For 10 crystals of space group R-3m, the table gives the density, volume per atom, minimum optical phonon frequency and maximum zone-centre phonon frequency without LO shift. The calculations used PBE as implemented in GPAW.

| crystal | density (g/cm³) | volume per atom (Å³) | min. optical phonon at Γ (cm⁻¹) | max. phonon at Γ, no LO shift (cm⁻¹) |
|---|---|---|---|---|
| HfTiH4 | 7.899 | 8.07 | 156.60 | 1361 |
| GeC | 5.533 | 12.70 | 132.47 | 928 |
| InCuO2 | 6.147 | 14.21 | 119.57 | 631 |
| NaInF4 | 4.437 | 13.34 | 104.71 | 446 |
| KYS2 | 3.063 | 26.04 | 100.17 | 265 |
| KLuS2 | 4.603 | 25.09 | 92.65 | 274 |
| K2HCl | 1.719 | 27.69 | 87.77 | 580 |
| Cs2BrF | 3.971 | 38.13 | 40.66 | 141 |
| PbSnS2 | 6.247 | 25.92 | -38.57 | 221 |
| Ge2SeS | 5.003 | 21.27 | -103.86 | 192 |

Of all entries, Cs2BrF has the largest volume per atom (38.13 Å³). HfTiH4 has the smallest (8.07 Å³). The volume per atom tends to fall as the maximum zone-centre phonon frequency without LO shift rises. K2HCl and Ge2SeS go against this tendency. The maximum zone-centre phonon frequency without LO shift of K2HCl is higher (580 cm⁻¹ against 192 cm⁻¹), yet its volume per atom is larger (27.69 Å³ against 21.27 Å³).

Volumes from PBE are usually slightly larger than measured ones. The densities are therefore slightly too low. Negative values in the table denote imaginary phonon frequencies. An imaginary frequency shows that the structure is not stable in this form.